The table below lists the elastic constant C44, maximum zone-centre phonon frequency without LO shift and elastic constant C33 of 9 crystals that contain aluminium, as calculated with LDA in the unnamed code.

```
crystal     structure  C44 (GPa)  max. phonon at Γ, no LO shift (cm⁻¹)  C33 (GPa)
ScAlGa2O6          R3       97.0                                   695        349
LaAl2BiO6      P4/mmm      158.1                                   718        377
MgSc4Al2Cd       R-3m       39.9                                   289        187
Al3Cd           P-6m2       28.2                                   305        107
Y2ScAlN4         R-3m      127.9                                   651        416
AlFe7          I4/mmm      164.9                                   387        305
NbAlSiGeO8      I-4m2       51.7                                  1020        469
Al3Co          P4/mmm        7.5                                   321        168
AlGaIn2O6       P-6m2      108.2                                   737        322
```

A broad positive relation between maximum zone-centre phonon frequency without LO shift and elastic constant C33 is observed: a higher maximum zone-centre phonon frequency without LO shift mostly goes with a higher elastic constant C33. A counterexample is AlGaIn2O6, whose maximum zone-centre phonon frequency without LO shift (737 cm⁻¹) is higher than that of Y2ScAlN4 (651 cm⁻¹) but whose elastic constant C33 (322 GPa) is lower than the value for Y2ScAlN4 (416 GPa). Of the crystals listed, NbAlSiGeO8 has the highest maximum zone-centre phonon frequency without LO shift, 1020 cm⁻¹, and MgSc4Al2Cd has the lowest maximum zone-centre phonon frequency without LO shift, 289 cm⁻¹. The 4 crystals that contain oxygen have a mean maximum zone-centre phonon frequency without LO shift of 792 cm⁻¹, against 391 cm⁻¹ for the rest.